For 9 crystals of four elements, the density and formation energy were calculated in VASP at the PBEsol level and are listed in the table.

```
crystal      structure  density (g/cm³)  formation energy (eV/atom)
LaYAl2O6            R3             5.37                     -3.1915
LaEuV2O8         I-4m2             5.01                     -2.9707
Cs6ZnCdCl10      I-42m             3.60                     -1.7723
BaSr2PbO        P4/mmm             6.16                     -1.4692
ScAl2InN4         P4mm             5.44                     -1.0407
CsRbPtI6         F-43m             5.53                     -1.0157
Ti2TaPd3Ge3       Amm2             9.79                     -0.6437
YGaIn2N4        I4/mmm             7.46                     -0.4019
CdHgSeS           Pmm2             6.56                     -0.3791
```

Sorting by density roughly sorts by formation energy too: a higher density mostly goes with a higher formation energy. The tendency does not hold for LaYAl2O6 and Cs6ZnCdCl10. With a density of 5.37 g/cm³ against 3.60 g/cm³, LaYAl2O6 still has a formation energy of -3.1915 eV/atom, which is lower than the -1.7723 eV/atom of Cs6ZnCdCl10. Ti2TaPd3Ge3 and CdHgSeS form a further exception. Ti2TaPd3Ge3's density is higher, at 9.79 g/cm³ against 6.56 g/cm³, and still its formation energy is lower: -0.6437 eV/atom against -0.3791 eV/atom for CdHgSeS. LaYAl2O6 and ScAl2InN4 are almost equal in density, 5.37 g/cm³ and 5.44 g/cm³, while the formation energy is -3.1915 eV/atom for LaYAl2O6 and -1.0407 eV/atom for ScAl2InN4. Among the 3 crystals that contain oxygen, the formation energy averages -2.5438 eV/atom. The other crystals average -0.8756 eV/atom.